The table below lists band gap, density and volume per atom for 15 crystals of space group P2_1, all calculated with r2SCAN in the unnamed code.

```
crystal    band gap (eV)  density (g/cm³)  volume per atom (Å³)
CoIrSiGe             0.0             11.5                12.682
YTaO4                3.6              7.8                11.855
Ni2SiGe              0.0              7.6                11.955
Fe2SiGe              0.0              7.5                11.700
Ni4Si3Ge             0.0              7.1                11.529
HfTiSe4              0.3              6.8                22.208
AlCo2Si              0.0              6.4                11.210
GeSn                 0.3              6.1                25.916
HfSiN2O              4.2              5.4                15.493
Zn2SiGeN4            2.8              5.3                11.364
SiSn                 0.4              5.0                24.214
ZrSiN2O              3.7              3.5                15.686
ZnH4SeN2             3.0              3.2                11.280
TiSiN2O              2.8              2.8                14.038
TiSiO4               4.6              1.9                20.456
```

Of all entries, CoIrSiGe has the highest density, at 11.5 g/cm³, and TiSiO4 the lowest, at 1.9 g/cm³. On the whole, a crystal with a larger band gap usually has a lower density. Look at YTaO4 and GeSn to see that the rule is not strict: YTaO4 has a larger band gap (3.6 eV against 0.3 eV), but a higher density (7.8 g/cm³ against 6.1 g/cm³). Likewise, when we compare HfSiN2O with TiSiN2O, we see a larger band gap for HfSiN2O (4.2 eV vs. 2.8 eV) together with a higher density (5.4 g/cm³ vs. 2.8 g/cm³). Averaged over the 6 crystals that contain germanium, the density is 7.5 g/cm³, compared with 4.8 g/cm³ for the rest.